**Films with (110) faces and their mean nearest-neighbour distance, density of states near the Fermi level and work function**

What we had here were 10 films with (110) faces, and for each of them we calculated the mean nearest-neighbour distance, density of states near the Fermi level and work function with PBEsol, using VASP 6.6.1.

```
crystal          crystal structure                     film  mean nearest-neighbour distance (Å)  DOS within 0.2 eV of the Fermi level (states/eV per atom)  work function (eV)
TiNb(110)                 I4_1/amd                    4.6 Å                               2.5936                                                       1.41                4.43
LuAlNiRe(110)                F-43m                    6.7 Å                               2.6045                                                       1.00                3.91
MgRh(110)                CsCl type                   10.9 Å                               2.6388                                                       0.82                4.37
La2Ni3(110)                   Cmce                    6.6 Å                               2.4555                                                       0.65                3.06
Al5Co2(110)                      –  10 Å, Co at the surface                               2.3892                                                       0.63                4.66
ZnGaNi2(110)                P4/mmm                   10.1 Å                               2.4316                                                       0.56                4.85
TiNi2SiGe2(110)                  –   8 Å, Ti at the surface                               2.3348                                                       0.56                4.18
NbSb2(110)                    C2/m                   10.0 Å                               2.8153                                                       0.48                4.66
AlAuPt2(110)                     –   8 Å, Al at the surface                               2.6706                                                       0.43                4.97
AlPd(110)                CsCl type                   12.9 Å                               2.5891                                                       0.34                4.83
```

Crystals whose density of states near the Fermi level was higher usually had a work function that was smaller, with some exceptions. One exception was TiNb(110) against La2Ni3(110). TiNb(110) had the higher density of states near the Fermi level (1.41 states/eV per atom against 0.65 states/eV per atom), yet its work function was larger, 4.43 eV against 3.06 eV.

When we split the table, the 4 crystals that contain nickel averaged a work function of 4.00 eV and the rest one of 4.65 eV. AlAuPt2(110) stood out with the largest work function of the set, 4.97 eV, and La2Ni3(110) with the smallest work function, 3.06 eV.